The defect formation energy, outward shift of the neighbours and maximum shift of a host atom of point defects in crystals that contain copper

What follows is a table of 9 point defects in crystals that contain copper. The defect formation energy, outward shift of the neighbours and maximum shift of a host atom given for each were calculated in the unnamed plane-wave code with PBEsol.

```
crystal     crystal structure                                                     defect  defect formation energy (eV)  mean outward shift of neighbours (Å)  max. shift of a host atom (Å)
CuIrGeS4                 Imma  S vacancy (next to 1 Cu, 1 Ge and 2 Ir), cell of 27 atoms                          3.15                                 0.050                           0.53
CoCu2SnS4               I-42m                               Sn vacancy, cell of 31 atoms                          2.08                                 0.017                           0.08
Hf2CoCu                P4/mmm                        Hf-on-Co antisite, cell of 32 atoms                          2.23                                 0.115                           0.11
InCuSe2                 I-42d                        Cu-on-Se antisite, cell of 32 atoms                          2.88                                -0.037                           0.40
AlCu6Sn                  Pmm2                 Cu vacancy (site 2 of 4), cell of 31 atoms                          0.77                                -0.017                           0.15
Ba2CuO2F                 R-3m                               Ba vacancy, cell of 41 atoms                          6.00                                 0.372                           0.38
YCu                 CsCl type                               Cu vacancy, cell of 31 atoms                          0.62                                -0.011                           0.02
ZnCuS2                  P-4m2                        Zn-on-Cu antisite, cell of 32 atoms                         -1.18                                 0.060                           0.06
NiCuPd4Sn2               Pmmm                               Sn vacancy, cell of 31 atoms                          2.72                                -0.044                           0.17
```

One looks in vain here for a clear link between the defect formation energy and the outward shift of the neighbours. All defects considered here are neutral. Their energies refer to exchange of atoms with the pure elements.